Band gap and volume per atom of crystals of space group I-42m

Calculations with r2SCAN+D3(BJ), run in the unnamed code, supplied the band gap and volume per atom of the 8 crystals of space group I-42m collected in the table below.

```
crystal	band gap (eV)	volume per atom (Å³)
Cu2ZnSnSe4	0.00	22.70
Ga4GeSb2Te	0.58	27.26
Al4GeSb2Te	1.32	27.72
SiGe3S8	1.47	21.84
Zn2GaCuS4	1.84	18.78
Al2CuAgS4	1.89	19.39
MgCu2SiS4	2.21	18.27
LaAl2BiO6	3.06	10.71
```

There is a general trend linking the two properties. Crystals whose band gap is larger mostly have a volume per atom that is smaller. Not every crystal follows suit. Although Al4GeSb2Te exceeds Cu2ZnSnSe4 in band gap, with 1.32 eV against 0.00 eV, its volume per atom of 27.72 Å³ is larger than that of Cu2ZnSnSe4, which is 22.70 Å³. The largest volume per atom in the table belongs to Al4GeSb2Te, at 27.72 Å³, while LaAl2BiO6 sits at the other end with 10.71 Å³.